### Point defects in crystals that contain silicon: distance to the site's neighbours and change in volume per atom

The table lists distance to the site's neighbours and change in volume per atom for 12 point defects in crystals that contain silicon. We compute every value with PET-OMat-S, running UPET.

| crystal | crystal structure | defect | mean distance to neighbours (Å) | change in volume (%) |
|---|---|---|---|---|
| Si7Sn | R3 | 25% Al | 2.51 | −1.31 |
| Si5C | P-6m2 | 16.7% O | 2.18 | −0.52 |
| Si2GeO6 | C2 | 16.7% Al | 1.75 | −0.21 |
| Ni3IrSi4 | Pm | 12.5% Al | 2.54 | 0.71 |
| PdPt3Si4 | Pm | 25% As | 2.72 | 4.07 |
| Si2GeSn | P-4m2 | Bi-doped, cell of 32 atoms | 2.74 | 2.41 |
| PtSi | Pnma | 25% Ge | 2.69 | 2.51 |
| Co2NiSi6 | P-3m1 | 12.5% Mn | 2.33 | 0.66 |
| Si11Ge | P-4m2 | 9.09% Al | 2.50 | 2.46 |
| SiC | Imm2 | 25% N, −3% biaxial strain in the (110) plane | 1.87 | −1.20 |
| ZrCo2Si2 | I4/mmm | 25% Fe | 2.23 | 0.46 |
| TiPtSi | half-Heusler | 25% Mn | 2.58 | −0.19 |

If we scan the distance to the site's neighbours column, Bi-doped Si2GeSn comes out on top and Si2GeO6 with 16.7% Al ends up at the bottom. If we compare any two crystals, the one with the larger change in volume per atom most often has the larger distance to the site's neighbours as well. One exception shows up with Si2GeO6 with 16.7% Al and Si7Sn with 25% Al: Si2GeO6 with 16.7% Al has the larger change in volume per atom (−0.21 % against −1.31 %), and still its distance to the site's neighbours is smaller, 1.75 Å against 2.51 Å. The 3 crystals that contain platinum have a mean distance to the site's neighbours of 2.66 Å, and the others have one of 2.29 Å.